# A table of elastic constant C13 and formation energy for crystals that contain carbon

We look at 12 crystals that contain carbon in this table. The columns hold the elastic constant C13 and formation energy. Every value was calculated with UPET 0.3.1 using PET-OMat-S.

```
crystal             C13 (GPa)  formation energy (eV/atom)
TaMoC2 (P-3m1)          241.2                     -0.1255
Ge3C (P-4m2)             67.2                      0.5108
TiIn3C3 (P6_3/mmc)       57.1                      0.7489
Zr2NbCN2 (P-3m1)        165.1                     -1.2535
Si3Pb2C5 (P3m1)          61.8                      0.6903
ZrMo2CN2 (P3m1)         215.0                     -0.5356
NbVC (P3m1)             127.2                     -0.4479
Hf5CN4 (R-3m)           166.0                     -1.6722
Si3C (P3m1)              86.4                      0.2692
Ge3C (P-3m1)             46.2                      0.5214
Pb3C (P-4m2)             31.9                      0.8212
HfTaSiC (R3m)           136.8                     -0.5800
```

Now compare elastic constant C13 and formation energy. Crystals with a higher elastic constant C13 mostly have a lower formation energy. This is a tendency, not a strict rule. Here is a case that breaks the rule. TaMoC2 has an elastic constant C13 of 241.2 GPa, Zr2NbCN2 one of 165.1 GPa. So the elastic constant C13 is higher for TaMoC2. Its formation energy is -0.1255 eV/atom, though, and that is higher than -1.2535 eV/atom for Zr2NbCN2. For Pb3C the formation energy is 0.8212 eV/atom. No crystal in the table goes above that. For Hf5CN4 it is -1.6722 eV/atom, and none goes below. The mean formation energy is -1.1538 eV/atom for the 3 crystals that contain nitrogen. It is 0.2676 eV/atom for the others in the table.